**Results for crystals of three elements: density, volume per atom and longitudinal speed of sound**

The table lists the density, volume per atom and longitudinal speed of sound of 7 crystals of three elements, calculated with MACE-MPA-0 in MACE 0.3.16. Unlike the other columns, the mean atomic mass requires no calculation, only the formula.

| crystal | structure | density (g/cm³) | volume per atom (Å³) | mean atomic mass (u) | longitudinal speed of sound (km/s) |
|---|---|---|---|---|---|
| IrRu3Se8 | R-3 | 8.557 | 18.2 | 94 | 6.014 |
| Fe2Ni2N | P4/mmm | 7.710 | 10.5 | 49 | 6.181 |
| Cr3GaN | Pm-3m | 7.122 | 11.2 | 48 | 6.609 |
| InAlN2 | P-4m2 | 5.450 | 12.9 | 42 | 6.830 |
| BaTiS3 | cubic perovskite | 4.169 | 22.4 | 56 | 5.147 |
| Mg3CdO4 | P-43m | 3.891 | 13.3 | 31 | 6.052 |
| Al2PN | Pmn2_1 | 2.772 | 14.8 | 25 | 8.088 |

A higher longitudinal speed of sound generally goes with a lower mean atomic mass. The trend does not hold for Cr3GaN against Mg3CdO4. Although Cr3GaN has a higher longitudinal speed of sound, 6.609 km/s compared with 6.052 km/s, its mean atomic mass of 48 u is higher than the 31 u of Mg3CdO4. IrRu3Se8 and Mg3CdO4 have nearly the same longitudinal speed of sound, 6.014 km/s and 6.052 km/s, but clearly different mean atomic masses, 94 u and 31 u. At the two ends of the range in longitudinal speed of sound stand Al2PN, with 8.088 km/s, and BaTiS3, with 5.147 km/s. Dividing the table by whether the crystals contain nitrogen gives 4 crystals with a mean longitudinal speed of sound of 6.927 km/s and a remainder with a mean of 5.738 km/s.